### Crystals with the antifluorite structure that contain palladium: density of states near the Fermi level and lattice parameter a

Below you'll find the density of states near the Fermi level and lattice parameter a of 6 crystals with the antifluorite structure that contain palladium. Everything was calculated in VASP at the r2SCAN level.

```
crystal  DOS within 0.2 eV of the Fermi level (states/eV per atom)   a (Å)
Pd2Si                                                        0.572  5.6913
Al2Pd                                                        0.370  5.9001
Ga2Pd                                                        0.353  5.9207
Mg2Pd                                                        0.307  6.2621
In2Pd                                                        0.366  6.4032
Hf2Pd                                                        1.343  6.4114
```

Hf2Pd has the highest density of states near the Fermi level here, 1.343 states/eV per atom. At the other end is Mg2Pd, with 0.307 states/eV per atom. Sorting by lattice parameter a doesn't put density of states near the Fermi level in any recognisable order here. Here density of states near the Fermi level neither rises nor falls all the way as one element moves down its group: Al2Pd 0.370 states/eV per atom, Ga2Pd 0.353 states/eV per atom, In2Pd 0.366 states/eV per atom.